Computed mean nearest-neighbour distance, bulk modulus, longitudinal speed of sound and Poisson's ratio for crystals that contain bismuth

The table below lists the mean nearest-neighbour distance, bulk modulus, longitudinal speed of sound and Poisson's ratio of 9 crystals that contain bismuth, calculated with PBEsol in the unnamed code.

| crystal | mean nearest-neighbour distance (Å) | bulk modulus (GPa) | longitudinal speed of sound (km/s) | Poisson's ratio |
|---|---|---|---|---|
| InBi (zinc blende) | 2.91 | 36 | 2.8 | 0.32 |
| In4Bi3As (P-43m) | 2.77 | 39 | 3.0 | 0.33 |
| In2BiAs (P-4m2) | 2.73 | 44 | 3.2 | 0.32 |
| In4BiAs3 (P-43m) | 2.69 | 49 | 3.6 | 0.30 |
| ThBi (NiAs type) | 3.24 | 72 | 3.1 | 0.34 |
| ThBi (CsCl type) | 3.37 | 82 | 3.2 | 0.33 |
| CdBiO3 (R3) | 2.18 | 112 | 4.3 | 0.36 |
| Cd2BiSbO6 (R3) | 2.09 | 119 | 4.6 | 0.35 |
| PtBi (NiAs type) | 2.81 | 123 | 3.4 | 0.37 |

With 0.37, the Poisson's ratio of PtBi is the highest in the table. That of In4BiAs3, 0.30, is the lowest. Crystals with a higher bulk modulus tend to have a higher Poisson's ratio as well. One counterexample is In4BiAs3, whose bulk modulus of 49 GPa is higher than that of In4Bi3As (39 GPa). Its Poisson's ratio of 0.30 is nevertheless lower than the 0.33 found for In4Bi3As. A mean Poisson's ratio of 0.32 is found for the 4 crystals that contain indium, compared with 0.35 for the rest.